Point defects in crystals that contain titanium and their computed distance to the site's neighbours and change in volume per atom

For 14 point defects in crystals that contain titanium I ran r2SCAN calculations in the unnamed code. The table shows the resulting distance to the site's neighbours and change in volume per atom.

```
crystal	crystal structure	defect	mean distance to neighbours (Å)	change in volume (%)
Hf2TiN3	P2_1/m	O-doped, cell of 24 atoms	2.3099	0.155
SrTiO3	cubic perovskite	Gd-doped, cell of 40 atoms	2.1159	4.505
TiB2	P6/mmm	Mn-doped, cell of 54 atoms	2.3766	-0.099
Ti	hcp	Mg-doped, cell of 36 atoms	2.9282	0.412
Ti3PtSi4	Pm	W-doped, cell of 32 atoms	2.6050	-0.263
Ba2TiRuO6	P4/mmm	Cs-doped, cell of 30 atoms	2.8964	0.564
Hf3TiN4	C2/m	O-doped, cell of 48 atoms	2.3128	0.105
Ti2C	R-3m	P-doped, cell of 36 atoms	2.3227	2.232
TiSi2	Cmcm	Ta-doped, cell of 30 atoms	2.6872	0.384
TiO2	I4_1/amd	Zn-doped, cell of 30 atoms	2.0398	0.777
TiN	rock salt	Ce-doped, cell of 32 atoms	2.2723	4.578
TiAlMo2C2	P6_3/mmc	6.25% V	2.0338	-0.381
Ti3Al	P6_3/mmc	Sc-doped, cell of 24 atoms	2.9169	1.514
BaTiO3	Amm2	Ce-doped, cell of 30 atoms	2.7408	-3.214
```

I can't see any clear relation between the change in volume per atom and the distance to the site's neighbours in this table. The change in volume per atom ranges from -3.214 % for Ce-doped BaTiO3 up to 4.578 % for Ce-doped TiN.